Here we report calculated refractive index at 589 nm and extinction coefficient at 193 nm for 7 crystals that contain tantalum. All values come from r2SCAN (shifted to the DD-RSH-CAM gap) calculations run in VASP 6.6.1.

| crystal | structure | refractive index at 589 nm | extinction coefficient at 193 nm |
|---|---|---|---|
| Sc2TaNbO8 | P2 | 2.1 | 0.04 |
| Y2TaNbO8 | P2 | 2.0 | 0.00 |
| Sr2TaAlO6 | Fm-3m | 1.9 | 0.00 |
| Li2TaBiO6 | R3 | 2.2 | 0.56 |
| TaNbAl2O8 | P2 | 2.0 | 0.21 |
| TaNbIn2O8 | P2 | 2.0 | 0.16 |
| Li3TaO4 | I-43m | 1.8 | 0.00 |

As a rule, though not a strict one, the extinction coefficient at 193 nm increases along with the refractive index at 589 nm. One exception is given by Sc2TaNbO8 and TaNbAl2O8: the refractive index at 589 nm is higher for Sc2TaNbO8 (2.1) than for TaNbAl2O8 (2.0), while the extinction coefficient at 193 nm is lower for Sc2TaNbO8 (0.04) than for TaNbAl2O8 (0.21).